Using the unnamed code at the PBEsol level, we obtain the band gap, ionisation energy and electron affinity for 6 films with (010) faces that contain arsenic. The table below summarizes them.

```
crystal	crystal structure	film	band gap (eV)	ionisation energy (eV)	electron affinity (eV)
Al2GaBSb2As2(010)	Cm	4.0 Å	1.339	5.305	4.0
GaInAsP(010)	Cm	8.1 Å	1.088	5.127	4.0
Al3AsP2(010)	Imm2	11.7 Å	0.969	5.516	4.5
AlGa4InAs2P4(010)	Cm	11.9 Å	0.771	5.218	4.4
Ga3InSbAs3(010)	Cm	10.4 Å	0.621	4.837	4.2
RuAs2(010)	Pnnm	12.3 Å	0.273	5.064	4.8
```

On the whole, the ionisation energy grows with the band gap, although the trend admits exceptions. Al2GaBSb2As2(010) and Al3AsP2(010) depart from the trend. With a band gap of 1.339 eV, Al2GaBSb2As2(010) exceeds Al3AsP2(010) (0.969 eV), yet the ionisation energy of Al2GaBSb2As2(010), 5.305 eV, is lower than that of Al3AsP2(010), 5.516 eV. Among these crystals, Al3AsP2(010) has the highest ionisation energy, 5.516 eV, and Ga3InSbAs3(010) the lowest, 4.837 eV. Averaged over the 3 crystals that contain aluminium, the ionisation energy is 5.346 eV. For the rest of the table it is 5.009 eV.